The table lists the elastic constant C11, elastic constant C12 and mean nearest-neighbour distance of 10 crystals that contain germanium, as calculated with GFN1-xTB in tblite 0.8.0.

```
crystal             C11 (GPa)  C12 (GPa)  mean nearest-neighbour distance (Å)
GeSn (P3m1)                69         55                                2.577
GeSn (zinc blende)         86         54                                2.638
Si2Ge5Sn3 (R3m)            95         47                                2.518
Ge7Sn (P3m1)               99         53                                2.506
Ge7C (P-43m)              125         63                                2.307
Ti4GeC3 (P-43m)           131         95                                2.101
TaSi3Ge3C (P3m1)          143         73                                2.238
Ge2C (Fd-3m)              145         38                                2.137
Si7GeSnC7 (P3m1)          316         92                                1.969
GeC7 (P-43m)              694        228                                1.647
```

- Crystals with a higher elastic constant C11 mostly have a smaller mean nearest-neighbour distance.
- One exception is given by GeSn (zinc blende) and GeSn (P3m1), with values of elastic constant C11 of 86 GPa and 69 GPa and values of mean nearest-neighbour distance of 2.638 Å and 2.577 Å. Here the crystal with the higher elastic constant C11, GeSn (zinc blende), has the larger mean nearest-neighbour distance.
- The largest mean nearest-neighbour distance in the table is found for GeSn (zinc blende) (2.638 Å), the smallest for GeC7 (1.647 Å).